The table below lists mean nearest-neighbour distance and minimum direct gap for 15 films with (11-20) faces, calculated with PBEsol in GPAW 26.7.0.

| crystal | crystal structure | film | mean nearest-neighbour distance (Å) | minimum direct gap (eV) |
|---|---|---|---|---|
| AlBSbN(11-20) | P3m1 | 6.8 Å | 1.7710 | 0.4 |
| Cd2TeSe(11-20) | P3m1 | 6.7 Å | 2.6310 | 1.7 |
| AlIn2AsP2(11-20) | P3m1 | 4.1 Å | 2.4213 | 2.0 |
| Zn4Te2SeS(11-20) | P3m1 | 6.1 Å | 2.4149 | 2.2 |
| SnPb2Se3(11-20) | P-3m1 | 8.6 Å | 2.8032 | 0.8 |
| YNbSN2(11-20) | P-6m2 | 3.6 Å | 2.0860 | 1.4 |
| CdHgSeS(11-20) | – | 8 Å, Se at the surface | 2.5257 | 1.3 |
| GaBSbAs(11-20) | R3m | 7.7 Å | 2.1899 | 0.9 |
| LuCuS2(11-20) | P3m1 | 5.7 Å | 2.3215 | 1.5 |
| CaCdF4(11-20) | R-3m | 5.7 Å | 2.2707 | 4.0 |
| InP(11-20) | wurtzite | 4.1 Å | 2.4784 | 1.9 |
| CdSnP2(11-20) | P3m1 | 8.3 Å | 2.4729 | 0.6 |
| Al2TeC(11-20) | R3m | 9.1 Å | 2.1038 | 0.6 |
| CdGeN2(11-20) | P3m1 | 6.6 Å | 1.9082 | 0.3 |
| Al2PN(11-20) | P3m1 | 3.5 Å | 1.9151 | 2.7 |

Mean nearest-neighbour distance ranges from 1.7710 Å for AlBSbN(11-20) to 2.8032 Å for SnPb2Se3(11-20). In this set, minimum direct gap does not follow mean nearest-neighbour distance in any clear way. With mean nearest-neighbour distance at 1.9082 Å and 1.9151 Å, CdGeN2(11-20) and Al2PN(11-20) are almost equal there, yet their minimum direct gap differs: 0.3 eV against 2.7 eV.